**Calculated density of states near the Fermi level, formation energy and lattice parameter a for crystals of space group Pm that contain silver**

The table lists the density of states near the Fermi level, formation energy and lattice parameter a of 12 crystals of space group Pm that contain silver, calculated with LDA in VASP. Unlike the other columns, the mean atomic mass comes from the formula alone.

| crystal | DOS within 0.2 eV of the Fermi level (states/eV per atom) | formation energy (eV/atom) | a (Å) | mean atomic mass (u) |
|---|---|---|---|---|
| Cu3Ag2AuSn2 | 0.268 | 0.00 | 4.9531 | 105 |
| CuAg5Sn2 | 0.263 | -0.01 | 4.9831 | 105 |
| Cu4AgAuSn4 | 0.349 | 0.02 | 5.3042 | 103 |
| Cu3Ag3Sn2 | 0.260 | 0.03 | 4.9364 | 94 |
| Cu3Ag2PdSn2 | 0.286 | -0.09 | 4.8491 | 94 |
| In2Cu3Ag3 | 0.292 | 0.01 | 4.9169 | 93 |
| Cu2AgSn | 0.241 | 0.03 | 4.8032 | 88 |
| NiCu3Ag2Sn2 | 0.340 | 0.00 | 4.7254 | 88 |
| Cu5AgSn2 | 0.263 | 0.02 | 4.8286 | 83 |
| Co5AgSn2 | 1.301 | 0.13 | 4.5869 | 80 |
| Ni5AgSn2 | 0.598 | -0.12 | 4.5986 | 80 |
| Ni2Cu3Ag | 0.593 | 0.09 | 4.3583 | 69 |

Values of lattice parameter a range from 4.3583 Å for Ni2Cu3Ag to 5.3042 Å for Cu4AgAuSn4. Where the lattice parameter a is larger, the mean atomic mass is mostly higher too. For Cu4AgAuSn4 and Cu3Ag2AuSn2 the order is different: Cu4AgAuSn4 has the larger lattice parameter a (5.3042 Å versus 4.9531 Å), while its mean atomic mass (103 u) is lower than that of Cu3Ag2AuSn2 (105 u). Splitting the table, the 3 crystals that contain nickel give a mean lattice parameter a of 4.5608 Å, and the rest give 4.9068 Å.

These results say nothing about whether every crystal listed can be made, and some of them exist only on paper.